The table lists the mean nearest-neighbour distance and density of 16 crystals that contain mercury, calculated with r2SCAN in VASP 6.6.1. The mean atomic mass is not a calculated result but follows from the formula.

| crystal | mean nearest-neighbour distance (Å) | density (g/cm³) | mean atomic mass (u) |
|---|---|---|---|
| NaSrInHg (P4/mmm) | 3.3317 | 6.1 | 106.50 |
| HgSb3 (I4/mmm) | 3.2644 | 8.8 | 141.47 |
| HgPb2Te3 (P-3m1) | 3.1756 | 8.4 | 166.30 |
| KLiHgTe2 (I-4m2) | 3.0587 | 5.3 | 100.37 |
| HgPb2Se3 (P-3m1) | 2.9891 | 8.6 | 141.98 |
| Cd2Hg3Te4Se (Imm2) | 2.7791 | 6.9 | 141.60 |
| Ag2HgSnTe4 (Pmm2) | 2.7681 | 6.4 | 130.68 |
| Zn2Hg3Te4Se (Imm2) | 2.6635 | 7.0 | 132.19 |
| Hg5TeSe2S2 (I-4m2) | 2.6511 | 7.7 | 135.26 |
| Li4NiHg2Sn (R3m) | 2.6408 | 7.7 | 75.79 |
| HgS (R3m) | 2.5693 | 7.4 | 116.33 |
| Cd2HgS3 (I-4m2) | 2.5510 | 5.6 | 86.93 |
| ZnHgSe2 (P3m1) | 2.5301 | 6.8 | 105.98 |
| ZnHg3S4 (Amm2) | 2.4537 | 6.8 | 99.42 |
| HfCu2HgSeS3 (Cm) | 2.3699 | 6.4 | 85.17 |
| Mg2ZnHgO4 (P4mm) | 2.0540 | 7.0 | 47.32 |

The mean nearest-neighbour distance tends to be larger where the mean atomic mass is higher. Cd2Hg3Te4Se runs against this: its mean atomic mass is higher than that of NaSrInHg (141.60 u against 106.50 u), but its mean nearest-neighbour distance is smaller (2.7791 Å against 3.3317 Å). NaSrInHg and ZnHgSe2 have nearly the same mean atomic mass (106.50 u and 105.98 u) but clearly different mean nearest-neighbour distance: 3.3317 Å against 2.5301 Å. The largest mean nearest-neighbour distance belongs to NaSrInHg, the smallest to Mg2ZnHgO4.